Table of change in volume per atom and distance to the site's neighbours for point defects in crystals that contain scandium

Here are 8 point defects in crystals that contain scandium. The columns show change in volume per atom and distance to the site's neighbours. These are calculated values. The method is r2SCAN, and the program is VASP 6.6.1.

<table>
<tr><th>crystal</th><th>crystal structure</th><th>defect</th><th>change in volume (%)</th><th>mean distance to neighbours (Å)</th></tr>
<tr><td>YScInN3</td><td>P3m1</td><td>Pb-doped, cell of 24 atoms</td><td>2.309</td><td>2.44</td></tr>
<tr><td>Sc5Al2N7</td><td>C2/m</td><td>14.3% C</td><td>1.675</td><td>2.23</td></tr>
<tr><td>YSc4N5</td><td>C2/m</td><td>Sn-doped, cell of 30 atoms</td><td>-0.007</td><td>2.27</td></tr>
<tr><td>Sc</td><td>fcc</td><td>Hf-doped, cell of 27 atoms</td><td>-0.668</td><td>3.22</td></tr>
<tr><td>ScTe</td><td>P6_3/mmc</td><td>25% Cl</td><td>-4.675</td><td>2.84</td></tr>
<tr><td>ScPt3</td><td>Cu3Au type</td><td>16.7% Li</td><td>-1.221</td><td>2.81</td></tr>
<tr><td>ScPO4</td><td>I4_1/amd</td><td>Ge-doped, cell of 36 atoms</td><td>2.418</td><td>1.73</td></tr>
<tr><td>ScNi2</td><td>cubic Laves</td><td>Hf-doped, cell of 24 atoms</td><td>-0.051</td><td>2.86</td></tr>
</table>

The change in volume per atom tends to go against the distance to the site's neighbours. Crystals whose distance to the site's neighbours is larger mostly have a change in volume per atom that is smaller. Not every pair fits. Hf-doped Sc has the larger distance to the site's neighbours, 3.22 Å compared with 2.84 Å for ScTe with 25% Cl. Its change in volume per atom, -0.668 %, is larger than the -4.675 % of ScTe with 25% Cl.

Ge-doped ScPO4 has the largest change in volume per atom in the table, at 2.418 %. ScTe with 25% Cl has the smallest, at -4.675 %. Consider the crystals that contain nitrogen. There are 3 of them. On average their change in volume per atom is 1.326 %, against -0.839 % for the others. ScTe with 25% Cl and Hf-doped ScNi2 are close in distance to the site's neighbours, with 2.84 Å and 2.86 Å. They differ clearly in change in volume per atom. The values are -4.675 % and -0.051 %.